Computed densities of states near the Fermi level of crystals that contain boron

For 8 crystals that contain boron, densities of states near the Fermi level were computed with PBE, using VASP, and are collected below. For the structures, a prior LDA relaxation was used. The mean atomic mass follows from the formula alone and is not an output of the runs.

| crystal | structure | DOS within 0.2 eV of the Fermi level (states/eV per atom) | mean atomic mass (u) |
|---|---|---|---|
| ZrB2 | P6/mmm | 0.10 | 38 |
| FeCoPt2B4 | Pm | 0.23 | 69 |
| FeCoPd2B4 | Pm | 0.30 | 46 |
| NiMo2B2 | Immm | 0.36 | 54 |
| FeCoNi2B4 | Pm | 0.39 | 34 |
| FeNiB2 | Amm2 | 0.45 | 34 |
| TiB | Pnma | 0.49 | 29 |
| Mn2FeCoB4 | Pm | 0.52 | 33 |

Looking down the density of states near the Fermi level column, the values run from 0.10 states/eV per atom for ZrB2 to 0.52 states/eV per atom for Mn2FeCoB4. Sorting by mean atomic mass roughly reverses the order by density of states near the Fermi level, with a higher mean atomic mass usually meaning a lower density of states near the Fermi level. Not every pair follows the tendency. The mean atomic mass of NiMo2B2 is higher than that of ZrB2 (54 u versus 38 u), while its density of states near the Fermi level of 0.36 states/eV per atom is higher than the 0.10 states/eV per atom of ZrB2.